This table contains calculated mean nearest-neighbour distance and density of states near the Fermi level for 6 crystals that contain rubidium. Method: RPBE. Program: SIESTA 5.4.2.

| crystal | structure | mean nearest-neighbour distance (Å) | DOS within 0.2 eV of the Fermi level (states/eV per atom) |
|---|---|---|---|
| Rb4CuBiBr3 | P-6m2 | 3.39 | 0.345 |
| Rb4CuAsBr3 | P-6m2 | 3.25 | 0.287 |
| Rb5Au3 | P3m1 | 3.48 | 0.380 |
| Rb4CuSbBr3 | P-6m2 | 3.36 | 0.326 |
| Rb4CuPBr3 | P-6m2 | 3.19 | 0.261 |
| Rb5Ag3 | P3m1 | 3.55 | 0.400 |

Sorting by density of states near the Fermi level and sorting by mean nearest-neighbour distance give the same order of crystals without exception.